### Table of band gaps for crystals that contain iodine

The following band gaps of 15 crystals that contain iodine come from calculations I ran in VASP with SCAN. All structures used here had first been relaxed with PBE+D3(BJ). The mean atomic mass needs no calculation. I derived it from the formula of each crystal.

| crystal | structure | mean atomic mass (u) | band gap (eV) |
|---|---|---|---|
| HgPbI4 | P3m1 | 153 | 1.29 |
| BiI3 | P-31m | 147 | 2.31 |
| CdPbI4 | P3m1 | 138 | 2.20 |
| ZnPbI4 | P3m1 | 130 | 1.68 |
| ZnHgI4 | P-4m2 | 129 | 1.80 |
| ZrI4 | P2/c | 120 | 2.01 |
| AuSbPI | P3m1 | 119 | 0.00 |
| VInAs2I2 | Cm | 95 | 0.00 |
| SbSI | Pnma | 94 | 1.73 |
| LaYC2I2 | Cm | 84 | 0.00 |
| VAlAs2I2 | Cm | 80 | 0.00 |
| VInP2I2 | P-6m2 | 80 | 0.00 |
| TiIN | Pmmn | 63 | 0.00 |
| P5I2 | R-3m | 58 | 0.00 |
| AgIO4 | I-42m | 50 | 0.27 |

I find no consistent direction in band gap as one element moves down its group: ZnPbI4 1.68 eV, CdPbI4 2.20 eV, HgPbI4 1.29 eV. Where the band gap is larger, the mean atomic mass tends to be higher too. ZrI4 and HgPbI4 go against this: ZrI4 has the larger band gap of the two (2.01 eV against 1.29 eV), yet its mean atomic mass is lower (120 u against 153 u). Averaged over the 3 crystals that contain phosphorus, the band gap is 0.00 eV. For the rest it is 1.11 eV. Calculations of this kind do not show whether all of these crystals can be made, and some of them exist only on paper.